**Data set: Poisson's ratio and density of crystals of space group Cmcm that contain lithium**

VASP was used with PBEsol to calculate the Poisson's ratio and density of the 7 crystals of space group Cmcm that contain lithium tabulated below.

```
crystal,Poisson's ratio,density (g/cm³)
LiTi2N3,0.278,3.65
Li4SnO4,0.271,3.70
LiAgS,0.354,4.46
CsLiO,0.400,3.41
Na2Li,0.376,0.95
Li2SeO4,0.297,3.43
Li4SiO4,0.254,2.46
```

Within this table, density and Poisson's ratio show no clear relationship.